The following table holds the formation energy, density and mean nearest-neighbour distance of 9 crystals that contain germanium. The values come from calculations in VASP with PBE.

| crystal | formation energy (eV/atom) | density (g/cm³) | mean nearest-neighbour distance (Å) |
|---|---|---|---|
| InAu4Ge (P-6m2) | 0.005 | 14.0 | 2.809 |
| Ta12GaGe3 (Fm-3) | −0.126 | 14.7 | 2.667 |
| Si3Ge9Sn4 (Cm) | 0.080 | 4.9 | 2.510 |
| NiPd2PtGe2 (P-4m2) | −0.459 | 11.2 | 2.466 |
| CoNiPt6Si4Ge4 (Cm) | −0.532 | 11.5 | 2.411 |
| SiGe (C2/c) | 0.014 | 3.8 | 2.397 |
| Co4GeP (P-6m2) | −0.188 | 8.6 | 2.316 |
| WGeO5 (Pmma) | −1.702 | 7.2 | 1.898 |
| AgGeF6 (P-1) | −1.895 | 4.2 | 1.870 |

InAu4Ge shows the largest mean nearest-neighbour distance in the table, 2.809 Å. The smallest mean nearest-neighbour distance, 1.870 Å, belongs to AgGeF6. Crystals with a higher formation energy tend to have a larger mean nearest-neighbour distance. The tendency does not hold for Si3Ge9Sn4 compared with InAu4Ge. Although the formation energy of Si3Ge9Sn4 is higher, at 0.080 eV/atom against 0.005 eV/atom, its mean nearest-neighbour distance of 2.510 Å is smaller than the 2.809 Å of InAu4Ge. A further exception concerns SiGe and Ta12GaGe3: SiGe has the higher formation energy (0.014 eV/atom against −0.126 eV/atom), yet its mean nearest-neighbour distance is smaller (2.397 Å against 2.667 Å).